Crystals that contain oxygen: band gaps

Using VASP at the SCAN level, we obtained the band gaps of 16 crystals that contain oxygen, as listed below. The crystal structures used here had previously been relaxed with PBEsol. Unlike the other columns, the mean atomic mass is obtained from the formula rather than from the calculations.

\begin{tabular}{lrr}
\hline
crystal & band gap (eV) & mean atomic mass (u) \\
\hline
Mg2SiGeO6 (Cm) & 4.052 & 24.53 \\
TiO2 (Pbcn) & 3.007 & 26.62 \\
Ti3NbO8 (C2/m) & 0.000 & 30.37 \\
HfSi2GeO8 (I-4m2) & 2.156 & 36.27 \\
ScGaCu2O4 (P312) & 1.896 & 38.22 \\
Cs2MgS2O6 (R-3m) & 5.374 & 40.93 \\
Zn2Cd2Ge3SnO12 (R3) & 2.210 & 44.21 \\
Ga2CuAgO4 (P-6m2) & 0.651 & 46.86 \\
La2AlRuO6 (P4/mmm) & 0.000 & 50.19 \\
WSnO5 (Pm) & 0.620 & 54.65 \\
CaTiPbBiO6 (F-43m) & 0.000 & 60.01 \\
ZrHfW2O8 (C222) & 0.000 & 63.78 \\
Sr2ReWO6 (Fm-3m) & 0.000 & 64.13 \\
TaSbN2O (Fmmm) & 0.346 & 69.34 \\
GaTlSeO (Pmm2) & 0.000 & 92.27 \\
Hf3Sn3O2 (P-62m) & 0.000 & 115.45 \\
\hline
\end{tabular}

- Separating the 3 crystals that contain germanium from the rest gives mean band gaps of 2.806 eV and 0.915 eV, respectively.
- A larger band gap mostly goes together with a lower mean atomic mass.
- For Ga2CuAgO4 and Ti3NbO8, the trend does not hold: the band gap is 0.651 eV for Ga2CuAgO4 and 0.000 eV for Ti3NbO8, whereas the mean atomic mass is 46.86 u and 30.37 u, respectively, so the mean atomic mass of Ga2CuAgO4 is higher.